## Mean nearest-neighbour distance, density and formation energy across crystals that contain tantalum

For 14 crystals that contain tantalum, the mean nearest-neighbour distance, density and formation energy were calculated with SevenNet-0 using SevenNet 0.13.0, and the results are collected below. The mean atomic mass needs no calculation, since the formula alone fixes it.

```
crystal	structure	mean nearest-neighbour distance (Å)	mean atomic mass (u)	density (g/cm³)	formation energy (eV/atom)
TiTaNb2O8	Pm	1.9931	45.2	6.322	-2.67
ZrTaSi4	Amm2	2.5658	64.1	6.655	-0.54
TaNbH2O6	R32	1.5467	37.2	6.770	-1.95
LaTaSn2O6	R-3	2.1348	65.3	6.824	-2.32
RbLiTa2O6	Amm2	2.0303	55.0	6.963	-2.62
TaAlO4	I4_1md	1.9206	45.3	7.110	-2.93
LaTaPb2O6	Amm2	2.0864	83.0	7.459	-2.30
HfTaNb2O8	Pmmm	2.0533	56.1	7.527	-2.75
TaNb3V2C6	C2/m	2.1528	52.8	8.236	-0.48
TaAl2Ru	I-4m2	2.7819	84.0	9.028	-0.48
TaNbAsP	Cm	2.5473	94.9	9.267	-0.74
TiTaCo2	P4/mmm	2.5671	86.7	10.544	-0.28
ZrTa5Si3C3	Cm	2.2793	93.0	10.743	-0.55
TaWN2	P-6	2.0659	98.2	14.764	-0.51
```

TaAl2Ru has the largest mean nearest-neighbour distance in the table, at 2.7819 Å, and TaNbH2O6 the smallest, at 1.5467 Å. A larger mean nearest-neighbour distance tends to come with a higher formation energy in this table.

It does not hold for HfTaNb2O8 and TaNbH2O6. Here the crystal with the larger mean nearest-neighbour distance, HfTaNb2O8 (2.0533 Å against 1.5467 Å), is also the one whose formation energy is lower (-2.75 eV/atom against -1.95 eV/atom). Although the mean nearest-neighbour distance is almost the same for LaTaPb2O6 and TaWN2, at 2.0864 Å and 2.0659 Å, the formation energy differs clearly: -2.30 eV/atom against -0.51 eV/atom.